### Calculated density of states near the Fermi level and maximum atomic spin moment of crystals that contain vanadium

For 14 crystals that contain vanadium, the density of states near the Fermi level and maximum atomic spin moment were calculated in Quantum ESPRESSO with PBEsol. The results are tabulated here.

| crystal | structure | DOS within 0.2 eV of the Fermi level (states/eV per atom) | max. spin moment of an atom (μB) |
|---|---|---|---|
| V3Zn | Cu3Au type | 1.55 | 0.088 |
| Ba2TiVO6 | P4/mmm | 0.26 | 0.468 |
| Zr2HfVN4 | Pmm2 | 0.45 | 0.892 |
| Hf2Nb2VN5 | I4/mmm | 0.48 | 0.514 |
| NbVS4 | P2/m | 0.66 | 0.713 |
| KVSe2 | R3m | 1.07 | 1.842 |
| VGaSb | P3_112 | 0.66 | 0.365 |
| VSi3C4 | P3m1 | 0.29 | 0.280 |
| NaVSe2 | R-3m | 1.09 | 1.825 |
| HfNb2VN4 | P2/m | 0.54 | 0.481 |
| V3CdN | Pm-3m | 1.43 | 0.011 |
| VCrAs2 | P-3m1 | 0.70 | 2.317 |
| Nb2VN3 | I4/mmm | 0.62 | 0.566 |
| VSe | rock salt | 1.55 | 2.307 |

Averaged over the 3 crystals that contain selenium, the density of states near the Fermi level is 1.24 states/eV per atom. Averaged over the others, it is 0.69 states/eV per atom. No clear relation between the density of states near the Fermi level and the maximum atomic spin moment is seen in this table.